Here we have calculated the formation energy, net spin moment per atom and density for 11 crystals of three elements, using PBE as the method and VASP 6.6.1 as the program, and collected the results in a table.

```
crystal           formation energy (eV/atom)  net moment per atom (μB)  density (g/cm³)
Fe3Bi3S8 (R-3m)                      -0.1933                      0.92            5.394
MnPbO4 (Cmmm)                        -1.1639                      0.50            7.485
FeNiB (Fmmm)                         -0.2543                      0.63            7.788
Fe2CoPd (P4/mmm)                     -0.0263                      1.93            9.063
Mg5CuO6 (P2/m)                       -2.3216                      0.08            4.034
KFe2Hg9 (P6/mmm)                      0.1839                      0.47           10.541
CoNi3B2 (Fmm2)                       -0.2649                      0.15            8.119
CrSnS4 (Cmmm)                        -0.2673                      0.35            3.971
EuZnSe2 (R-3m)                       -1.1306                      1.74            6.443
NbV3O8 (Cmmm)                        -2.4611                      0.33            4.912
MnFe2Pt (Pmm2)                       -0.0542                      2.30           11.182
```

The formation energy and the density generally go up together here: where the formation energy is higher, the density is usually higher too. An exception can be found in Fe3Bi3S8 and MnPbO4. With -0.1933 eV/atom, Fe3Bi3S8 has a higher formation energy than MnPbO4 with -1.1639 eV/atom, yet its density (5.394 g/cm³) is lower than the density of MnPbO4 (7.485 g/cm³).

Among the crystals listed, 5 contain iron. Their density averages 8.794 g/cm³, compared with 5.827 g/cm³ for the others. If we sort the table by density, MnFe2Pt comes out on top with 11.182 g/cm³, and CrSnS4 sits at the bottom with 3.971 g/cm³. Two crystals can be alike in one property and quite different in another. CoNi3B2 and CrSnS4 have nearly the same formation energy, -0.2649 eV/atom and -0.2673 eV/atom, but their density differs clearly, at 8.119 g/cm³ and 3.971 g/cm³. Volumes from PBE tend to be slightly too large compared with measurements. As a result, the densities are usually a little too low.